The following table gives calculated values for 15 crystals that contain tellurium: the elastic constant C33 and volume per atom, obtained with PBE in VASP.

```
crystal            C33 (GPa)  volume per atom (Å³)
B2TeS2 (I4_1md)        144.1                17.070
SnPbTeS (R3m)           39.6                30.012
Zn2TeSe (P4/mmm)        99.1                21.784
Li2CdSiTe4 (I-4)        35.5                31.720
Zn3Te2Se (P6_3mc)       94.2                27.552
Zn4CdTeS4 (R3m)        113.2                23.110
YTe (WC type)          129.5                29.595
TlBiTe2 (R-3m)          37.1                36.259
Li2PbTeO6 (R3)         182.9                11.419
ZnHgSiTe4 (I-4)         35.3                33.506
HgTe (P3_221)           31.0                33.733
Pb5Te4S (I4/mmm)       103.0                33.867
Ba2TeO (R-3m)           71.8                31.745
Pb2TeS (R-3m)           65.4                31.009
Zn2TeS (R3m)           105.1                24.735
```

- Of the crystals in the table, Li2PbTeO6 has the highest elastic constant C33 (182.9 GPa) and HgTe has the lowest elastic constant C33 (31.0 GPa).
- There is a general trend in the table. When the elastic constant C33 is higher, the volume per atom is in most cases smaller.
- Not every pair follows the tendency. Pb5Te4S has the higher elastic constant C33 (103.0 GPa, compared with 39.6 GPa for SnPbTeS), yet its volume per atom is larger (33.867 Å³, compared with 30.012 Å³).

PBE usually gives volumes slightly larger than measured, and so densities slightly too low.